Calculated band gap and net spin moment per atom of films that contain fluorine

For 9 films that contain fluorine, the table reports band gap and net spin moment per atom as obtained from calculations with r2SCAN. These calculations were carried out in the unnamed plane-wave code.

```
crystal	crystal structure	film	band gap (eV)	net moment per atom (μB)
Ba3Ni3Cl4F14(11-20)	–	11 Å, Cl at the surface	0.00	0.12
Ba3Ni3Br4F14(11-20)	–	11 Å, Br at the surface	0.00	0.21
Cs2TlMoF6(110)	Fm-3m	13.5 Å	1.75	0.30
MoBiF6(10-10)	R-3	4.9 Å	1.98	0.38
MgFeF4(100)	Cmmm	10.0 Å	0.16	0.67
Sr2Fe2Se2OF2(100)	I4/mmm	8.0 Å	0.00	0.89
LiCu2F5(001)	Cmcm	14.6 Å	0.79	0.25
MnNiF6(11-20)	R-3	4.9 Å	0.37	0.62
LiCoF4(010)	P2_1/c	9.6 Å	0.89	0.67
```

The net spin moment per atom ranges from 0.12 μB for Ba3Ni3Cl4F14(11-20) to 0.89 μB for Sr2Fe2Se2OF2(100). No systematic trend links the net spin moment per atom to the band gap in this set.